# Point defects in crystals that contain carbon: calculated change in volume per atom, distance to the site's neighbours and substitution energy

We report the change in volume per atom, distance to the site's neighbours and substitution energy of 7 point defects in crystals that contain carbon, calculated at the MACE-MPA-0 level with MACE.

| crystal | crystal structure | defect | change in volume (%) | mean distance to neighbours (Å) | substitution energy (eV) |
|---|---|---|---|---|---|
| YC2 | I4/mmm | Sc-doped, cell of 24 atoms | -2.299 | 2.56 | 0.439 |
| Ti6AlInC2 | P4/mmm | Si-doped, cell of 40 atoms | -0.656 | 2.87 | -0.333 |
| TiTaC2 | R-3m | W-doped, cell of 32 atoms | -0.491 | 2.20 | 1.318 |
| TaVC2 | R-3m | W-doped, cell of 28 atoms | -0.270 | 2.19 | 1.477 |
| Ti4C3N | Pm-3m | O-doped, cell of 32 atoms | 0.085 | 2.21 | -2.047 |
| Zr2CS | P6_3/mmc | B-doped, cell of 32 atoms | 0.669 | 2.37 | 0.343 |
| CN | Pnnm | Ga-doped, cell of 64 atoms | 2.399 | 1.77 | 1.447 |

Of the crystals considered, Si-doped Ti6AlInC2 has the largest distance to the site's neighbours, at 2.87 Å, whereas Ga-doped CN has the smallest, at 1.77 Å. On the whole, the data show an inverse tendency, with a smaller distance to the site's neighbours mostly found alongside a higher substitution energy. Comparing Sc-doped YC2 with O-doped Ti4C3N illustrates a departure from the trend. With a substitution energy of 0.439 eV against -2.047 eV, Sc-doped YC2 might be expected to follow the pattern, yet its distance to the site's neighbours of 2.56 Å is larger than the 2.21 Å found for O-doped Ti4C3N. Energies are quoted for neutral defects, with the pure elements serving as the reference for exchanged atoms.